# Calculated minimum direct gap and ionisation energy for films that contain sulfur

Calculated values only: minimum direct gap and ionisation energy of 7 films that contain sulfur, obtained with PySCF 2.15.1 at the WC level. Structures used here were first relaxed at the PBE level.

```
crystal         crystal structure                    film  minimum direct gap (eV)  ionisation energy (eV)
Li2S(110)            antifluorite                   6.1 Å                    3.474                    5.36
Zn3Se2S(110)                    –  12 Å, S at the surface                    1.507                    5.62
Ge2TeS(010)                    Cm                   6.0 Å                    1.030                    4.97
Ge4SnTe4S(010)                 Cm                   4.2 Å                    0.996                    4.79
GeSnTeS(010)                   Cm                   6.3 Å                    0.933                    4.64
In2S3(10-11)                 R-3c                  11.0 Å                    0.799                    6.25
BaAg2SnS4(001)               I222                  12.5 Å                    0.795                    5.04
```

The ionisation energy and the minimum direct gap do not follow each other in any clear way here. At 3.474 eV, the minimum direct gap of Li2S(110) is the largest in the set, while BaAg2SnS4(001) sits at the bottom with 0.795 eV.